Films that contain silver: work function and surface energy

Each row is one of 9 films that contain silver, and the columns give its work function and surface energy as calculated with PBEsol using Quantum ESPRESSO 7.5.

```json
[
  {"crystal": "AlCu2Ag2(11-20)", "crystal structure": "R3m", "film": "8.4 Å", "work function (eV)": 4.40, "surface energy (J/m²)": 1.2},
  {"crystal": "CdAg(11-20)", "crystal structure": "WC type", "film": "10.5 Å", "work function (eV)": 4.26, "surface energy (J/m²)": 0.9},
  {"crystal": "AgAu3(010)", "crystal structure": "C2/m", "film": "5.7 Å", "work function (eV)": 4.85, "surface energy (J/m²)": 1.2},
  {"crystal": "YAgSb2(100)", "crystal structure": "P4/nmm", "film": "6.4 Å", "work function (eV)": 4.34, "surface energy (J/m²)": 1.1},
  {"crystal": "LiCdAg2(110)", "crystal structure": "Heusler", "film": "6.9 Å", "work function (eV)": 4.03, "surface energy (J/m²)": 0.9},
  {"crystal": "AgPt(11-20)", "crystal structure": "R-3m", "film": "6.9 Å", "work function (eV)": 4.56, "surface energy (J/m²)": 1.8},
  {"crystal": "ZrAg(110)", "crystal structure": "P4/nmm", "film": "9.7 Å", "work function (eV)": 4.21, "surface energy (J/m²)": 1.7},
  {"crystal": "Ag3Au(11-20)", "crystal structure": "R-3m", "film": "7.2 Å", "work function (eV)": 4.45, "surface energy (J/m²)": 1.2},
  {"crystal": "YAgSi(10-10)", "crystal structure": "P-62m", "film": "12.0 Å", "work function (eV)": 2.97, "surface energy (J/m²)": 1.7}
]
```

The surface energy does not follow the work function in any clear way here. A similar work function does not mean a similar surface energy. CdAg(11-20) and ZrAg(110) have a work function of 4.26 eV and 4.21 eV, but a surface energy of 0.9 J/m² and 1.7 J/m². The work function ranges from 2.97 eV for YAgSi(10-10) up to 4.85 eV for AgAu3(010).